Calculations with r2SCAN in the unnamed plane-wave code provide the lattice parameter a, elastic constant C44 and elastic constant C11 of 6 crystals of the Cu3Au type that contain gold, which are set out in the table below.

<table>
<tr><th>crystal</th><th>a (Å)</th><th>C44 (GPa)</th><th>C11 (GPa)</th></tr>
<tr><td>Cu3Au</td><td>3.7335</td><td>74.76</td><td>202</td></tr>
<tr><td>Zn3Au</td><td>3.8990</td><td>24.76</td><td>147</td></tr>
<tr><td>Au3Pd</td><td>4.0684</td><td>30.26</td><td>174</td></tr>
<tr><td>VAu3</td><td>4.0900</td><td>37.17</td><td>145</td></tr>
<tr><td>Ag3Au</td><td>4.1057</td><td>44.28</td><td>138</td></tr>
<tr><td>AuSn3</td><td>4.6045</td><td>11.33</td><td>66</td></tr>
</table>

Broadly speaking, the lattice parameter a falls as the elastic constant C11 rises in this set, so that crystals with a higher elastic constant C11 mostly show a smaller lattice parameter a. An exception can be seen in Au3Pd compared with Zn3Au, since Au3Pd has a higher elastic constant C11 (174 GPa as opposed to 147 GPa) but a larger lattice parameter a (4.0684 Å as opposed to 3.8990 Å).